Listed below are 11 films with (100) faces together with their work function and density of states near the Fermi level. All values were obtained from PBE calculations performed in VASP. All calculations start from structures previously relaxed with PBEsol.

<table>
<tr><th>crystal</th><th>crystal structure</th><th>film</th><th>work function (eV)</th><th>DOS within 0.2 eV of the Fermi level (states/eV per atom)</th></tr>
<tr><td>CoNiSi4(100)</td><td>P4/nmm</td><td>7.5 Å</td><td>5.0</td><td>0.408</td></tr>
<tr><td>ZrMoTe8(100)</td><td>P422</td><td>12.9 Å</td><td>4.7</td><td>0.649</td></tr>
<tr><td>HfNi2Si2(100)</td><td>I4/mmm</td><td>5.6 Å</td><td>4.6</td><td>0.750</td></tr>
<tr><td>Si2GeC(100)</td><td>P-4m2</td><td>8.7 Å</td><td>4.4</td><td>0.201</td></tr>
<tr><td>Al3Co2(100)</td><td>C2/m</td><td>11.1 Å</td><td>4.1</td><td>0.586</td></tr>
<tr><td>NbW(100)</td><td>Cmmm</td><td>11.2 Å</td><td>3.9</td><td>1.171</td></tr>
<tr><td>TiSiGe(100)</td><td>Fdd2</td><td>3.7 Å</td><td>3.9</td><td>0.610</td></tr>
<tr><td>GaSn2Pb2(100)</td><td>P2/c</td><td>18.3 Å</td><td>3.9</td><td>0.409</td></tr>
<tr><td>AlPb(100)</td><td>C2/m</td><td>10.6 Å</td><td>3.9</td><td>0.587</td></tr>
<tr><td>ZrTiSi2(100)</td><td>Pmn2_1</td><td>7.4 Å</td><td>3.7</td><td>0.598</td></tr>
<tr><td>Hf4CN2(100)</td><td>I-4m2</td><td>11.3 Å</td><td>3.0</td><td>0.493</td></tr>
</table>

No systematic connection between the work function and the density of states near the Fermi level is apparent in these data. Values of the density of states near the Fermi level lie between 0.201 states/eV per atom, for Si2GeC(100), and 1.171 states/eV per atom, for NbW(100).